The table lists the gap between filled and empty levels and maximum atomic spin moment of 7 point defects in crystals that contain sulfur, calculated with LDA in GPAW 26.7.0. The crystal structures were relaxed beforehand with PBE.

```
crystal    crystal structure                                      defect  gap between filled and empty levels (eV)  max. spin moment of an atom (μB)
Zn6TeS5                 P3m1                  Sb-doped, cell of 36 atoms                                     0.061                              0.26
MoSeS                      –                             14.3% Cl, sheet                                     0.000                              0.21
NaS                 P6_3/mmc                   P-doped, cell of 32 atoms                                     0.000                              0.21
S                     P3_221                   P-doped, cell of 27 atoms                                     0.524                              0.25
HfSnS4                  Imma                   P-doped, cell of 24 atoms                                     0.073                              0.24
ZnCd5Se5S               P3m1  Cd vacancy (site 3 of 5), cell of 35 atoms                                     0.000                              0.00
KFeS2                   C2/c                  Se-doped, cell of 32 atoms                                     0.305                              2.53
```

A larger gap between filled and empty levels tends to go with a larger maximum atomic spin moment, although not in every case. P-doped S has a larger gap between filled and empty levels than Sb-doped Zn6TeS5 (0.524 eV against 0.061 eV), yet its maximum atomic spin moment is smaller, at 0.25 μB against 0.26 μB.